Crystals of space group P-6m2: calculated densities of states near the Fermi level

For 16 crystals of space group P-6m2, the densities of states near the Fermi level were obtained from optB88-vdW calculations in VASP and are collected in the following table. The atomic positions and cell parameters had been optimized with PBEsol before these calculations were performed. The values of the mean atomic mass follow from the formula of each crystal and are not computed quantities.

\begin{tabular}{lrr}
\hline
crystal & mean atomic mass (u) & DOS within 0.2 eV of the Fermi level (states/eV per atom) \\
\hline
Au3Sb & 178 & 0.36 \\
Ga6AgIr & 90 & 0.39 \\
CuPd2Sn & 99 & 0.39 \\
NiCu3 & 62 & 0.49 \\
AlGaMo4C2 & 63 & 0.55 \\
AlGaW4C2 & 107 & 0.57 \\
LaGaNi4 & 74 & 0.59 \\
TaNi6W & 90 & 0.59 \\
TaAl6W & 66 & 0.61 \\
CoCu3 & 62 & 0.61 \\
ZrWC2 & 75 & 0.64 \\
LaZnNi4 & 73 & 0.67 \\
Cr4AlGaC2 & 41 & 0.80 \\
LaRu3SiSb & 99 & 0.80 \\
PtRu9 & 110 & 0.87 \\
Co3Ge2 & 64 & 0.88 \\
\hline
\end{tabular}

Within this set, the density of states near the Fermi level and the mean atomic mass appear to be unrelated. Averaged over the 3 crystals that contain copper, the density of states near the Fermi level is 0.50 states/eV per atom. For the rest of the table, the average is 0.64 states/eV per atom. It should be kept in mind that such calculations give no indication of whether every one of these crystals can be synthesized. Some are known only on paper.